# Point defects in crystals that contain zinc: computed substitution energy and change in volume per atom

Below are 13 point defects in crystals that contain zinc with their substitution energy and change in volume per atom. The values were calculated with PET-OMat-S+D3(BJ), using UPET.

```
crystal,crystal structure,defect,substitution energy (eV),change in volume (%)
MgZnH4O4,C2/m,"Sb-doped, cell of 40 atoms",5.97,4.27
Zn2SeS,R3m,"Bi-doped, cell of 32 atoms",3.63,3.20
ZnCN2,I-42d,"Hg-doped, cell of 48 atoms",2.23,2.31
ZnGeO3,R-3,"Ag-doped, cell of 40 atoms",3.73,1.91
Zn3SeS2,P3m1,"In-doped, cell of 36 atoms",1.26,1.66
MgZn2O3,Cm,"Ga-doped, cell of 36 atoms",-0.29,0.29
Mg3ZnO4,Pm-3m,"Cu-doped, cell of 32 atoms",5.30,0.07
Mg3Zn5O8,Cm,"Al-doped, cell of 32 atoms",-2.50,0.05
ZnCdHgS3,C2,"Li-doped, cell of 24 atoms",-0.35,-0.22
ZnHgSeS,Pmm2,"P-doped, cell of 32 atoms",1.24,-0.78
Zn3In2S6,P3m1,"Cu-doped, cell of 33 atoms",0.67,-0.78
ZnS,P6_3mc,"Be-doped, cell of 36 atoms",-0.37,-1.78
ZnSnP2,I-42d,"Si-doped, cell of 32 atoms",-0.31,-2.23
```

The change in volume per atom is largest for Sb-doped MgZnH4O4 (4.27 %) and smallest for Si-doped ZnSnP2 (-2.23 %). In most cases, the crystal with the higher substitution energy also has the larger change in volume per atom. Compare Cu-doped Mg3ZnO4 with Hg-doped ZnCN2: substitution energy 5.30 eV against 2.23 eV, change in volume per atom 0.07 % against 2.31 %. The substitution energy of Cu-doped Mg3ZnO4 is higher, and still its change in volume per atom is smaller. A further exception is Si-doped ZnSnP2 compared with Al-doped Mg3Zn5O8. Si-doped ZnSnP2 has the higher substitution energy (-0.31 eV versus -2.50 eV), while its change in volume per atom of -2.23 % is smaller than that of Al-doped Mg3Zn5O8, which is 0.05 %. Each defect is neutral, and its energy is taken relative to the pure elements with which atoms are exchanged.